**Computed elastic constant C44 and maximum zone-centre phonon frequency without LO shift across crystals of space group P3m1 that contain nitrogen**

This table summarizes elastic constant C44 and maximum zone-centre phonon frequency without LO shift of 10 crystals of space group P3m1 that contain nitrogen, as computed at the PBEsol level with the unnamed plane-wave code.

```
crystal      C44 (GPa)  max. phonon at Γ, no LO shift (cm⁻¹)
HfMnN2            70.0                                713.08
MgTiN2             1.8                                688.84
MgHfN2            25.3                                677.42
MgZrN2            27.1                                662.71
ZrNb2CN2         221.0                                632.92
Zr2MoC2N         195.1                                609.74
Ti3NbAl2N2       137.3                                607.66
Ga2In4As3N3       23.3                                573.16
AlIn5As3N3        26.3                                524.32
InSbAsN           24.2                                449.40
```

Among all entries, ZrNb2CN2 has the highest elastic constant C44 at 221.0 GPa, while MgTiN2 has the lowest at 1.8 GPa. The tabulated values show no consistent link between elastic constant C44 and maximum zone-centre phonon frequency without LO shift.